For 14 films with (11-20) faces I ran LDA calculations in SIESTA. The table shows the resulting band gap and ionisation energy. The crystal structures come from a prior PBEsol relaxation.

| crystal | crystal structure | film | band gap (eV) | ionisation energy (eV) |
|---|---|---|---|---|
| InBAs2(11-20) | R3m | 5.7 Å | 0.423 | 4.4 |
| Ge(11-20) | P6_3/mmc | 8.0 Å, H-capped | 1.443 | 4.7 |
| AlGaPN(11-20) | R3m | 8.6 Å | 0.262 | 4.8 |
| In3Sb2As(11-20) | P3m1 | 9.0 Å | 0.756 | 4.8 |
| In2AsP(11-20) | R3m | 10.6 Å | 0.907 | 5.1 |
| Si3Ge(11-20) | P3m1 | 5.8 Å, H-capped | 2.095 | 5.2 |
| Al2AsP(11-20) | R3m | 5.9 Å | 0.229 | 5.4 |
| GaInP2(11-20) | P3m1 | 4.0 Å | 1.807 | 5.7 |
| GaAlP2(11-20) | P3m1 | 5.8 Å | 1.057 | 5.7 |
| NaAgBrCl(11-20) | R3m | 8.1 Å | 2.435 | 5.7 |
| Mg2TeS(11-20) | P3m1 | 6.4 Å | 2.629 | 5.7 |
| Zn5Se2S3(11-20) | R3m | 5.8 Å | 2.753 | 6.1 |
| AlGaHgO4(11-20) | R3m | 6.3 Å | 1.589 | 6.7 |
| MgGeO3(11-20) | R-3 | 9.9 Å | 2.489 | 7.1 |

Crystals with a larger band gap mostly have a higher ionisation energy as well, though not in every case. It doesn't hold for every pair. For Ge(11-20) I get a band gap of 1.443 eV and an ionisation energy of 4.7 eV, for Al2AsP(11-20) a band gap of 0.229 eV and an ionisation energy of 5.4 eV, so Ge(11-20) has the larger band gap but its ionisation energy is lower.

Of all the entries, MgGeO3(11-20) comes out with the highest ionisation energy (7.1 eV), while the lowest ionisation energy belongs to InBAs2(11-20) (4.4 eV). The 4 crystals that contain arsenic have a mean ionisation energy of 4.9 eV, the others one of 5.7 eV.